### A table of maximum shift of a host atom and defect formation energy for point defects in crystals that contain aluminium

Using UPET 0.3.1 with PET-OMat-S, we obtained the maximum shift of a host atom and defect formation energy of 7 point defects in crystals that contain aluminium, listed below.

\begin{tabular}{lrrrr}
\hline
crystal & crystal structure & defect & max. shift of a host atom (Å) & defect formation energy (eV) \\
\hline
Al2Ga3InP6 & Pmm2 & P vacancy (site 6 of 6), cell of 23 atoms & 0.7 & 3.3 \\
Al4Ni3Pt & P4/mmm & Pt-on-Al antisite (13-fold site), cell of 32 atoms & 0.2 & 0.7 \\
Sr2AlGa3Au4 & P-4m2 & Ga vacancy (5-fold site), cell of 29 atoms & 0.2 & 0.9 \\
Al2In5P5N2 & Imm2 & Al vacancy (next to 4 P), cell of 27 atoms & 1.6 & 4.1 \\
HfAlNi & P-62m & Ni vacancy (6-fold site), cell of 26 atoms & 0.2 & 1.5 \\
Sc2AlN3 & Immm & Li interstitial, cell of 31 atoms & 0.3 & 2.4 \\
AlCo & R-3m & Co vacancy, cell of 31 atoms & 0.1 & 1.4 \\
\hline
\end{tabular}

The Al vacancy in Al2In5P5N2 shows the highest defect formation energy in the table, at 4.1 eV, while the Pt-on-Al antisite in Al4Ni3Pt shows the lowest, at 0.7 eV. The defect formation energy and the maximum shift of a host atom broadly rise together: where the defect formation energy is higher, the maximum shift of a host atom is mostly larger. An exception appears for the Co vacancy in AlCo and the Pt-on-Al antisite in Al4Ni3Pt, where the Co vacancy in AlCo has the higher defect formation energy (1.4 eV against 0.7 eV) but a smaller maximum shift of a host atom (0.1 Å against 0.2 Å). The defects are neutral, and their energies refer to atoms exchanged with the pure elements.